**Calculated outward shift of the neighbours, maximum shift of a host atom and defect formation energy of point defects in crystals that contain nitrogen**

For 10 point defects in crystals that contain nitrogen, the outward shift of the neighbours, maximum shift of a host atom and defect formation energy given here were calculated with PET-MAD-S 1.6, using UPET 0.3.1.

| crystal | crystal structure | defect | mean outward shift of neighbours (Å) | max. shift of a host atom (Å) | defect formation energy (eV) |
|---|---|---|---|---|---|
| TaWN2 | Pmm2 | N vacancy (next to 4 Ta and 2 W), cell of 31 atoms | 0.01 | 0.0 | 1.768 |
| Ta3CN2 | P-6m2 | C vacancy, cell of 23 atoms | 0.04 | 0.0 | 2.123 |
| CaN2 | I4/mmm | Ca vacancy, cell of 23 atoms | 0.03 | 0.0 | 0.699 |
| Al2Ga9InN12 | Cm | Al-on-Ga antisite (site 4 of 6), cell of 24 atoms | -0.05 | 0.1 | -1.869 |
| HfTiN2 | Cmmm | Ti vacancy (site 2 of 2), cell of 23 atoms | 0.09 | 0.1 | 2.357 |
| Ti3AlN4 | P3m1 | N vacancy (site 3 of 4), cell of 31 atoms | 0.03 | 0.2 | 4.780 |
| AlGaIn5N7 | R3m | Al-on-In antisite (site 3 of 5), cell of 42 atoms | -0.21 | 0.2 | -2.975 |
| Ta4SeS3N4 | I4mm | S vacancy (next to 4 N, 4 S and 5 Ta), cell of 23 atoms | -0.08 | 0.3 | 0.964 |
| AlGaPN | Pmm2 | Ga-on-P antisite, cell of 32 atoms | 0.10 | 0.4 | 1.931 |
| Ge2SiN4 | Imma | Si vacancy, cell of 27 atoms | 0.39 | 0.6 | 8.978 |

Of all entries, the outward shift of the neighbours is largest for the Si vacancy in Ge2SiN4 and smallest for the Al-on-In antisite in AlGaIn5N7, the values being 0.39 Å and -0.21 Å respectively. In general, a larger outward shift of the neighbours goes together with a higher defect formation energy in this set, although the relation is not strict. The Ga-on-P antisite in AlGaPN and the N vacancy in Ti3AlN4 illustrate that the relation is not strict: the Ga-on-P antisite in AlGaPN has the larger outward shift of the neighbours of the two (0.10 Å against 0.03 Å), yet the lower defect formation energy (1.931 eV against 4.780 eV). The defects are neutral, and their energies refer to atoms exchanged with the pure elements.